This table gives calculated values, not measured ones: the bulk modulus, maximum zone-centre phonon frequency without LO shift, minimum optical phonon frequency and Debye temperature of 12 crystals of space group Pmma, obtained with PET-OMat-S in UPET 0.3.1.

| crystal | bulk modulus (GPa) | max. phonon at Γ, no LO shift (cm⁻¹) | min. optical phonon at Γ (cm⁻¹) | elastic Debye temperature (K) |
|---|---|---|---|---|
| FeCoNi2 | 180.2 | 278 | 140.33 | 486.37 |
| TaNbN2 | 337.6 | 644 | 137.03 | 587.11 |
| LiZnFe2As2 | 95.2 | 383 | 98.04 | 366.26 |
| NbPdSi2 | 133.6 | 392 | 74.96 | 380.00 |
| LuInCo2 | 93.7 | 242 | 68.45 | 274.23 |
| Pt2SiGe | 155.5 | 331 | 39.77 | 254.70 |
| TiNbCo4 | 194.9 | 358 | 25.07 | 505.56 |
| ZrTiGe2 | 110.9 | 277 | 24.21 | 312.63 |
| VWN2 | 339.4 | 632 | -42.44 | 696.32 |
| TiCo4Mo | 189.1 | 379 | -47.14 | 510.35 |
| TiCo4W | 211.1 | 382 | -69.80 | 475.50 |
| VWO5 | 215.8 | 806 | -453.44 | 595.17 |

The table shows a tendency for the bulk modulus to increase along with the Debye temperature. Counter to this tendency, the bulk modulus of LiZnFe2As2 (95.2 GPa) is lower than that of Pt2SiGe (155.5 GPa), even though the Debye temperature of LiZnFe2As2 is higher (366.26 K vs 254.70 K). A further exception is TiCo4Mo. Compared with TiCo4W, it shows a higher Debye temperature (510.35 K versus 475.50 K) but a bulk modulus that is lower (189.1 GPa versus 211.1 GPa).

Negative entries in the phonon table represent imaginary frequencies. Any such mode indicates that the structure, as given, is not stable.